Computed Young's modulus and mean nearest-neighbour distance for crystals of space group Pmm2 that contain phosphorus

Using the unnamed code, PBEsol calculations were carried out for 14 crystals of space group Pmm2 that contain phosphorus. The table holds their calculated Young's modulus and mean nearest-neighbour distance.

| crystal | Young's modulus (GPa) | mean nearest-neighbour distance (Å) |
|---|---|---|
| InBAsP | 107.71 | 2.1961 |
| Al5InP6 | 110.36 | 2.3781 |
| AlGa3SbP3 | 111.29 | 2.3930 |
| AlGa3SbAsP2 | 106.05 | 2.4216 |
| Al4SbAsP2 | 99.37 | 2.4328 |
| TaWMo2P4 | 350.89 | 2.4501 |
| Al3InSbAsP2 | 90.86 | 2.4518 |
| GaInAsP | 92.74 | 2.4725 |
| Ga6Sb3AsP2 | 94.11 | 2.4932 |
| Al6Sb3AsP2 | 87.97 | 2.5052 |
| GaIn5SbP5 | 77.70 | 2.5355 |
| Ga6Sb5P | 80.56 | 2.5492 |
| GaIn3Sb3P | 63.15 | 2.6715 |
| In6Sb3AsP2 | 61.64 | 2.6749 |

Crystals with a higher Young's modulus mostly had a smaller mean nearest-neighbour distance. TaWMo2P4 (Young's modulus 350.89 GPa, mean nearest-neighbour distance 2.4501 Å) and InBAsP (Young's modulus 107.71 GPa, mean nearest-neighbour distance 2.1961 Å) did not fit: the crystal with the higher Young's modulus had the larger mean nearest-neighbour distance.

Replacing one element by the next in its group did not shift the mean nearest-neighbour distance the same way each time, as Al6Sb3AsP2 2.5052 Å, Ga6Sb3AsP2 2.4932 Å, In6Sb3AsP2 2.6749 Å showed. The mean nearest-neighbour distance was largest for In6Sb3AsP2, with 2.6749 Å, and smallest for InBAsP, with 2.1961 Å.